The band gap and ionisation energy of 8 films with (100) faces were calculated with LDA, using GPAW 26.7.0, and are collected in the table.

```
crystal         crystal structure                    film  band gap (eV)  ionisation energy (eV)
Si2GeSn(100)                 Pmma         4.0 Å, H-capped          1.112                   4.803
ZrHfO4(100)                  Pmmn                   5.3 Å          2.432                   4.854
Si3Ge(100)                   C2/m         6.3 Å, H-capped          1.266                   4.936
SiGe4(100)                   C2/m         5.7 Å, H-capped          1.519                   5.015
ScIn3Te4(100)                   –  8 Å, Te at the surface          0.601                   5.265
NaAg2SbS4(100)              I-42m                  15.2 Å          0.802                   5.593
GeO2(100)                  rutile                  11.0 Å          2.163                   8.661
CO2(100)                 P4_12_12                   6.0 Å          4.606                   8.843
```

Of all the entries, CO2(100) has the highest ionisation energy, at 8.843 eV. The lowest is that of Si2GeSn(100), at 4.803 eV. No consistent trend connects the ionisation energy with the band gap in the table. Crystals that contain oxygen (3 of them) have an average ionisation energy of 7.453 eV, and the others one of 5.122 eV.